# Films that contain carbon and their calculated electron affinity and band gap

The table below lists the electron affinity and band gap of 10 films that contain carbon, all calculated with r2SCAN in VASP. The crystal structures used here had been relaxed beforehand with PBEsol.

```
crystal         crystal structure             film  electron affinity (eV)  band gap (eV)
CO2(001)                 P4_12_12            4.2 Å                   3.687           5.97
BaCSNCl(010)               P2_1/m            9.1 Å                   1.479           4.43
SiC(110)              zinc blende  6.2 Å, H-capped                   2.515           2.85
Cs2PtC2(11-20)              P-3m1           11.2 Å                   0.719           1.18
TiSiC2(11-20)                P3m1            6.5 Å                   3.323           1.06
Si3SnC4(11-20)               P3m1            8.0 Å                   4.459           0.72
SiC3(11-20)                   R3m            5.6 Å                   4.667           0.52
SnGeSiC(11-20)               P3m1            7.4 Å                   4.255           0.47
Si2Ge3C(010)                   Cm            7.2 Å                   4.694           0.28
Ge3C(11-20)                  P3m1            7.2 Å                   4.358           0.18
```

There is a general tendency for the electron affinity to be smaller in crystals whose band gap is larger. The tendency does not hold for every pair. CO2(001) has the larger band gap (5.97 eV against 1.18 eV for Cs2PtC2(11-20)), yet its electron affinity of 3.687 eV is larger than that of Cs2PtC2(11-20), at 0.719 eV. The 3 crystals that contain germanium have a mean band gap of 0.31 eV, while the remaining ones average 2.39 eV. The band gap is largest for CO2(001), at 5.97 eV, and smallest for Ge3C(11-20), at 0.18 eV.